Each row gives the volume per atom and density of one of 6 crystals that contain silicon, as calculated with SevenNet-0+D3(BJ) in SevenNet.

```
crystal           volume per atom (Å³)  density (g/cm³)
Mg6SiGe2 (Immm)                   20.9              2.8
Si3GeO8 (C2)                      14.0              2.8
SiO2 (P6_222)                     13.8              2.4
YScSiGeO7 (P1)                    12.8              4.1
HfTi2SiO8 (Immm)                  10.3              5.8
SnSiO4 (I4_1md)                   10.1              5.8
```

Where the volume per atom is larger, the density is mostly lower. Compare Mg6SiGe2 with SiO2: volume per atom 20.9 Å³ against 13.8 Å³, density 2.8 g/cm³ against 2.4 g/cm³. The volume per atom of Mg6SiGe2 is larger, yet its density is higher. Density is mean atomic mass over volume per atom. For Mg6SiGe2 the larger volume per atom is outweighed by heavier atoms (35 u against 20 u), so Mg6SiGe2 is denser than SiO2.